## The mean nearest-neighbour distance, density of states near the Fermi level, formation energy and density of crystals that contain niobium

Calculations with PBE in VASP give the mean nearest-neighbour distance, density of states near the Fermi level, formation energy and density for each of the 7 crystals that contain niobium in the table.

```
crystal,structure,mean nearest-neighbour distance (Å),DOS within 0.2 eV of the Fermi level (states/eV per atom),formation energy (eV/atom),density (g/cm³)
Nb3V3Ru2,R3m,2.6559,0.7,-0.204,8.661
TiNbCo6,P4/mmm,2.5428,1.1,-0.216,8.655
TaNbWC3,I4mm,2.1973,0.4,-0.351,12.431
NbP,NiAs type,2.5448,0.4,-0.978,6.450
Ti2Nb3C2N3,Amm2,2.2140,0.6,-0.812,6.744
Sr2NbAsO6,P4/mmm,2.1595,0.1,-2.414,5.356
Nb3AlN4,P-6m2,2.1892,0.0,-1.023,7.150
```

As a tendency, a higher formation energy goes with a larger mean nearest-neighbour distance. A few crystals may depart from it. The trend does not hold for TaNbWC3 and NbP. Although TaNbWC3 has the higher formation energy, −0.351 eV/atom compared with −0.978 eV/atom, its mean nearest-neighbour distance of 2.1973 Å is smaller than that of NbP, 2.5448 Å. With 2.6559 Å, the mean nearest-neighbour distance of Nb3V3Ru2 is the largest in the table. The mean nearest-neighbour distance of Sr2NbAsO6, 2.1595 Å, is the smallest.